## Density of states near the Fermi level and formation energy across crystals that contain copper

I ran PBEsol calculations in Quantum ESPRESSO 7.5 for 8 crystals that contain copper, and the table collects the resulting density of states near the Fermi level and formation energy. The mean atomic mass is listed for reference. It is fixed by the formula rather than computed.

| crystal | structure | mean atomic mass (u) | DOS within 0.2 eV of the Fermi level (states/eV per atom) | formation energy (eV/atom) |
|---|---|---|---|---|
| ZrCuSiP | P4/nmm | 53.5 | 0.2 | −0.820 |
| Al3CuAg | P3m1 | 50.5 | 0.3 | −0.070 |
| Mg4CuS5 | I4/mmm | 32.1 | 0.3 | −1.179 |
| SrNiCuAs2 | I-4m2 | 71.9 | 0.4 | −0.595 |
| Al2CuPt2 | P3m1 | 101.5 | 0.5 | −0.651 |
| Hf4CuAg | C2/m | 147.6 | 0.5 | −0.137 |
| NiCu2Ag | Cm | 73.4 | 0.5 | 0.134 |
| Li2CoCuO4 | I-4m2 | 25.0 | 0.6 | −1.286 |

Looking at the density of states near the Fermi level, the range runs from 0.2 states/eV per atom for ZrCuSiP up to 0.6 states/eV per atom for Li2CoCuO4. For these crystals, knowing the mean atomic mass does not help much in guessing the density of states near the Fermi level.